For 18 crystals of space group Cm, the band gaps were calculated with HSE06 using VASP 6.6.1, and the results are collected in the table below. Prior to these calculations, all structures had been relaxed using PBEsol. The mean atomic mass is not a calculated result but follows directly from the chemical formula.

\begin{tabular}{lrr}
\hline
crystal & band gap (eV) & mean atomic mass (u) \\
\hline
InSbTe2Se & 0.5 & 114 \\
Ge2BiSb3Te8 & 0.3 & 124 \\
TaNbO5 & 3.4 & 51 \\
ZnBe2CdSe4 & 3.0 & 64 \\
Cs3Rb5O4 & 1.4 & 74 \\
Al2In4As5P & 1.2 & 77 \\
NbVWO8 & 2.4 & 41 \\
Ga3In3AsP5 & 1.3 & 65 \\
Sc5AlN6 & 1.8 & 28 \\
AlIn3As2P2 & 1.4 & 73 \\
In4CdSb4Se & 0.3 & 114 \\
GaAgSe2 & 0.0 & 84 \\
HfTi3O8 & 4.4 & 38 \\
ZnCd3Hg4Te8 & 0.7 & 139 \\
Mg6BiSb3 & 0.5 & 72 \\
Si4GeSn & 0.9 & 51 \\
CaZn3O4 & 3.0 & 38 \\
ScInN2 & 2.0 & 47 \\
\hline
\end{tabular}

There is a general tendency for the band gap to be smaller where the mean atomic mass is higher, although the pattern is not strict. TaNbO5 and Sc5AlN6 illustrate an exception: the mean atomic mass of TaNbO5 (51 u) is higher than that of Sc5AlN6 (28 u), but the band gap of TaNbO5 (3.4 eV) is larger than that of Sc5AlN6 (1.8 eV). Among the crystals that contain oxygen, 5 in all, the mean band gap comes to 2.9 eV, whereas the other entries give a mean of 1.1 eV. In terms of band gap, HfTi3O8 (4.4 eV) and GaAgSe2 (0.0 eV) mark the two ends of the range.